Below you'll find minimum direct gaps of 15 crystals that contain beryllium, as calculated with HSE06@PBE in GPAW. Structures came from an earlier relaxation with PBE. Mean atomic masses are taken from the formulas rather than calculated.

| crystal | structure | minimum direct gap (eV) | mean atomic mass (u) |
|---|---|---|---|
| BeCd2HgTe4 | Pm | 1.272 | 118 |
| BeCd2HgSe4 | Pm | 1.251 | 94 |
| ZnBeCd2Se4 | Pm | 1.743 | 77 |
| Be3Cd3Se5S | P3m1 | 1.774 | 66 |
| BeSe | P4_2/mnm | 4.309 | 44 |
| K4BeAsP | R3m | 1.619 | 39 |
| Be4Se3S | P-43m | 3.454 | 38 |
| Be3HgO4 | I-42m | 3.279 | 36 |
| NaBeAs | P6_3/mmc | 2.037 | 36 |
| Be2InN2Cl | P-6m2 | 2.018 | 33 |
| Be2SeS | P-4m2 | 3.648 | 32 |
| ZnBeO2 | Pmn2_1 | 4.078 | 27 |
| KBe2BO3F2 | R32 | 7.780 | 17 |
| BeF2 | P6_222 | 10.357 | 16 |
| BeF2 | fluorite | 9.496 | 16 |

- In general, a larger minimum direct gap goes with a lower mean atomic mass in this table.
- Against the tendency, BeSe and Be2InN2Cl stand the other way round in mean atomic mass: BeSe has the larger minimum direct gap (4.309 eV vs. 2.018 eV), but a mean atomic mass of 44 u, which is higher than 33 u.
- For BeCd2HgSe4 the minimum direct gap is 1.251 eV, the smallest in the set, whereas BeF2 (P6_222) reaches 10.357 eV, the largest.
- The 3 crystals that contain fluorine have a mean minimum direct gap of 9.211 eV, the others one of 2.540 eV.